## Results for point defects in crystals that contain tantalum: change in volume per atom and density of states near the Fermi level

Listed below are the change in volume per atom and density of states near the Fermi level of 13 point defects in crystals that contain tantalum. The numbers come from calculations with HSE06 as the method and the unnamed code as the code.

| crystal | crystal structure | defect | change in volume (%) | DOS within 0.4 eV of the Fermi level (states/eV per atom) |
|---|---|---|---|---|
| TaMoN | P4/nmm | 12.5% As | 5.4 | 0.198 |
| TaGe2 | P6_222 | Bi-doped, cell of 27 atoms | 2.7 | 0.260 |
| Ta2GaC | P6_3/mmc | Pb-doped, cell of 32 atoms | 1.7 | 0.305 |
| Ta | bcc | 3.12% Y | 1.3 | 1.073 |
| TaAl3 | I4/mmm | In-doped, cell of 36 atoms | 1.1 | 0.129 |
| TaC | rock salt | Ag-doped, cell of 54 atoms | 0.7 | 0.230 |
| Ta2Ni3 | P4/nmm | Hf-doped, cell of 40 atoms | 0.6 | 0.323 |
| TiTa2Si2 | P4/mbm | Ge-doped, cell of 30 atoms | 0.5 | 0.232 |
| Ta2Si | I4/mcm | Cu-doped, cell of 24 atoms | 0.0 | 0.431 |
| TaN | WC type | Ti-doped, cell of 36 atoms | −0.5 | 0.162 |
| TaAlCo2 | Heusler | Si-doped, cell of 32 atoms | −0.5 | 0.138 |
| Ti7TaC4 | R3m | W-doped, cell of 48 atoms | −0.6 | 0.402 |
| Sr6TaO8 | Fm-3m | Na-doped, cell of 30 atoms | −2.2 | 0.143 |

Sorting by density of states near the Fermi level does not put the change in volume per atom values into any recognisable order. In the density of states near the Fermi level column, the top value is found for Ta with 3.12% Y and the bottom value for In-doped TaAl3, 1.073 states/eV per atom and 0.129 states/eV per atom respectively.